Computed mean nearest-neighbour distance, minimum direct gap and surface energy for a set of films that contain aluminium

Listed here are 8 films that contain aluminium together with their mean nearest-neighbour distance, minimum direct gap and surface energy, as calculated in VASP at the PBE level.

\begin{tabular}{lrrrrr}
\hline
crystal & crystal structure & film & mean nearest-neighbour distance (Å) & minimum direct gap (eV) & surface energy (J/m²) \\
\hline
Al2GaAsP2(010) & Imm2 & 3.9 Å & 2.329 & 2.019 & 0.60 \\
ScAlN2(110) & P4/mmm & 6.5 Å & 2.077 & 1.163 & 0.99 \\
AlGa4Sb5(11-20) & R3m & 8.8 Å & 2.682 & 0.906 & 0.46 \\
AlGa2P3(100) & Cmc2\_1 & 5.8 Å & 2.350 & 1.540 & 0.69 \\
Al4SbAs2P(11-20) & P3m1 & 8.2 Å & 2.440 & 1.358 & 0.53 \\
AlN(110) & zinc blende & 14.0 Å & 1.872 & 2.782 & 2.24 \\
CaAl2InAs(11-20) & P3m1 & 4.4 Å & 2.684 & 0.723 & 0.46 \\
Y2ScAlN4(11-20) & R3m & 8.2 Å & 2.130 & 0.656 & 1.94 \\
\hline
\end{tabular}

Where the mean nearest-neighbour distance is larger, the surface energy is usually lower, although the relation is not strict. Compare AlGa2P3(100) and Al2GaAsP2(010): the mean nearest-neighbour distance is larger for AlGa2P3(100) (2.350 Å as opposed to 2.329 Å), yet the surface energy of AlGa2P3(100) is higher, at 0.69 J/m² against 0.60 J/m². Of the crystals listed, CaAl2InAs(11-20) has the largest mean nearest-neighbour distance (2.684 Å) and AlN(110) the smallest (1.872 Å).